### Crystals of space group Fm-3m: degree of spin polarisation near the Fermi level and density of states near the Fermi level

For 17 crystals of space group Fm-3m, the table gives the degree of spin polarisation near the Fermi level and density of states near the Fermi level that GPAW 26.7.0 yields at the PBEsol level. The mean atomic mass does not come from the calculations but follows from the formula.

```
crystal     mean atomic mass (u)  degree of spin polarisation (%)  DOS within 0.2 eV of the Fermi level (states/eV per atom)
Ag6Mo                        106                             2.72                                                      0.491
TaFeSn2O6                     57                             3.80                                                      0.144
Sr2CuSbO6                     46                            11.18                                                      0.324
FeIr7                        175                            26.14                                                      1.085
Ba2FePbO6                     63                            39.25                                                      0.149
FeCu7                         63                            69.56                                                      0.895
Co7Pt                         76                            73.49                                                      1.161
Cs2IrCl6                      75                            82.62                                                      0.745
La2ScFeSe6                    85                            84.14                                                      0.559
Ba2CeRuO6                     61                            90.69                                                      0.395
KVTl2F6                       61                           100.00                                                      0.743
Na2MnAgF6                     32                           100.00                                                      0.184
K2CoF6                        28                           100.00                                                      0.869
K2MnAgF6                      35                           100.00                                                      0.197
Na2CoF6                       24                           100.00                                                      0.750
Rb2CoF6                       38                           100.00                                                      0.896
Cs2CoF6                       49                           100.00                                                      0.898
```

Averaged over the 7 crystals that contain fluorine, the degree of spin polarisation near the Fermi level comes to 100.00 %, against 48.36 % for the rest. A higher mean atomic mass tends to go with a lower degree of spin polarisation near the Fermi level in this set. La2ScFeSe6 and TaFeSn2O6 run against this tendency: La2ScFeSe6 has the higher mean atomic mass of the two (85 u against 57 u), yet its degree of spin polarisation near the Fermi level, 84.14 %, is higher than that of TaFeSn2O6, 3.80 %.